## Computed defect formation energy and maximum shift of a host atom of point defects in crystals that contain arsenic

For 8 point defects in crystals that contain arsenic, the defect formation energy and maximum shift of a host atom given here were computed at the MACE-MPA-0 level using MACE.

```
crystal     crystal structure                                             defect  defect formation energy (eV)  max. shift of a host atom (Å)
Al5As3P2                 Imm2   P-on-As antisite (site 1 of 2), cell of 30 atoms                          −0.3                           0.07
Ga2In2AsP3               Pmm2   As-on-P antisite (site 2 of 2), cell of 32 atoms                           0.1                           0.09
AlInBiAs                   Pm  In-on-Al antisite (site 1 of 2), cell of 32 atoms                           0.1                           0.16
BeGeAsP                   R3m                       Be vacancy, cell of 27 atoms                           1.9                           0.20
NaSrAs                  P-62m                       Sr vacancy, cell of 26 atoms                           2.8                           0.33
AlIn4As4P                  Cm         As vacancy (site 4 of 4), cell of 29 atoms                           2.2                           0.61
Ag3AsO4                 P-43n                  Xe interstitial, cell of 33 atoms                           3.1                           0.74
Ga5InAs6                 Pmm2                  As interstitial, cell of 25 atoms                           2.5                           1.25
```

Crystals with a larger maximum shift of a host atom tend to have a higher defect formation energy as well, although the trend is not without exceptions. One departure concerns the As vacancy in AlIn4As4P and the Sr vacancy in NaSrAs. The maximum shift of a host atom is 0.61 Å for the As vacancy in AlIn4As4P and 0.33 Å for the Sr vacancy in NaSrAs, while the defect formation energy is 2.2 eV and 2.8 eV respectively, so the defect formation energy of the As vacancy in AlIn4As4P is lower despite the larger maximum shift of a host atom. Each defect is neutral, and its energy is stated for atoms exchanged with the pure elements.